The table lists 9 crystals of three elements with their minimum optical phonon frequency, longitudinal speed of sound and transverse speed of sound. All values were calculated with PET-OMat-S in UPET 0.3.1.

```
crystal    structure  min. optical phonon at Γ (cm⁻¹)  longitudinal speed of sound (km/s)  transverse speed of sound (km/s)
Ti5CN4          C2/m                           186.61                                9.69                             5.684
Fe2WB4          Immm                           146.57                                7.33                             4.173
Ti3Co2Si3       Cmcm                            88.18                                7.31                             4.062
AlFe6Si         R-3m                           140.51                                6.08                             3.232
Rh2WMo        P4/mmm                           122.07                                5.81                             3.222
TiCo2Mo         Cmmm                            46.45                                5.81                             2.666
TaAl2Co3          Cm                            95.68                                5.33                             2.663
Al3InCu2        Fmm2                            94.93                                4.49                             1.970
Th2BiN2       I4/mmm                            54.36                                3.42                             1.920
```

Of all crystals here, Ti5CN4 has the highest minimum optical phonon frequency. Its value is 186.61 cm⁻¹. The lowest minimum optical phonon frequency belongs to TiCo2Mo, with 46.45 cm⁻¹. In most cases, a crystal with a higher transverse speed of sound also has a higher minimum optical phonon frequency. This is a tendency, not a law. Rh2WMo and Ti3Co2Si3 are a counterexample. With 4.062 km/s against 3.222 km/s, Ti3Co2Si3 has the higher transverse speed of sound. But its minimum optical phonon frequency is lower: 88.18 cm⁻¹, against 122.07 cm⁻¹ for Rh2WMo. Group the crystals that contain cobalt. There are 3 of them, with a mean minimum optical phonon frequency of 76.77 cm⁻¹. The others average 124.17 cm⁻¹.